Calculations with PBEsol in VASP give the outward shift of the neighbours, maximum atomic spin moment, maximum shift of a host atom and gap between filled and empty levels of the 7 point defects in crystals that contain zinc shown in the table.

| crystal | crystal structure | defect | mean outward shift of neighbours (Å) | max. spin moment of an atom (μB) | max. shift of a host atom (Å) | gap between filled and empty levels (eV) |
|---|---|---|---|---|---|---|
| MgZnO2 | Cm | Mg vacancy (site 1 of 3), cell of 35 atoms | 0.24 | 0.25 | 0.34 | 0.000 |
| MgZnAl4O8 | F-43m | Al vacancy, cell of 27 atoms | 0.19 | 0.39 | 0.22 | 0.000 |
| Zn2SnO4 | spinel | Sn vacancy, cell of 27 atoms | 0.21 | 0.58 | 0.21 | 0.000 |
| MgZn2O3 | Cm | Mg vacancy (site 2 of 2), cell of 35 atoms | 0.20 | 0.24 | 0.22 | 0.000 |
| Mg5ZnO6 | P31m | Mg vacancy (site 2 of 2), cell of 35 atoms | 0.26 | 0.29 | 0.35 | 0.000 |
| ZnSiN2 | R-3m | N vacancy, cell of 27 atoms | 0.10 | 0.05 | 0.25 | 0.000 |
| ZnGa4CdO8 | F-43m | Zn-on-Ga antisite, cell of 28 atoms | 0.06 | 0.13 | 0.07 | 0.000 |

In general, the larger the maximum shift of a host atom, the larger the outward shift of the neighbours, although the trend is not strict. Compare the N vacancy in ZnSiN2 and the Sn vacancy in Zn2SnO4: the maximum shift of a host atom is 0.25 Å for the N vacancy in ZnSiN2 and 0.21 Å for the Sn vacancy in Zn2SnO4, so the N vacancy in ZnSiN2 has the larger maximum shift of a host atom. Its outward shift of the neighbours, however, is smaller: 0.10 Å against 0.21 Å. At one end of the maximum shift of a host atom range stands the Mg vacancy in Mg5ZnO6 with 0.35 Å. At the other end stands the Zn-on-Ga antisite in ZnGa4CdO8 with 0.07 Å. Averaged over the 4 crystals that contain magnesium, the maximum shift of a host atom is 0.28 Å, compared with 0.18 Å for the remaining crystals.